# A table of lattice parameter c, minimum direct gap and volume per atom for crystals of space group I-42d that contain phosphorus

For 6 crystals of space group I-42d that contain phosphorus, the lattice parameter c, minimum direct gap and volume per atom were calculated with LDA. The calculations were done in VASP. The table shows the results. Unlike the other values, the mean atomic mass is not a result of the calculations. It is taken from the formula.

```
crystal  c (Å)  mean atomic mass (u)  minimum direct gap (eV)  volume per atom (Å³)
CuPN2     7.75                  30.6                    2.095                  9.25
AgPN2     7.52                  41.7                    2.792                 10.62
ZnGeP2   10.64                  50.0                    1.199                 19.27
MgSiP2   10.07                  28.6                    1.130                 20.37
ZnSnP2   11.20                  61.5                    0.829                 21.79
CdGeP2   10.83                  61.7                    0.821                 21.80
```

Most crystals with a larger lattice parameter c show a smaller minimum direct gap. This does not have to hold for every pair. The trend does not hold for ZnGeP2 and MgSiP2. ZnGeP2 has a lattice parameter c of 10.64 Å, while MgSiP2 has 10.07 Å. However, ZnGeP2 has a minimum direct gap of 1.199 eV, which is larger than the 1.130 eV of MgSiP2. Of all crystals in the table, ZnSnP2 has the largest lattice parameter c, at 11.20 Å. AgPN2 has the smallest lattice parameter c, at 7.52 Å.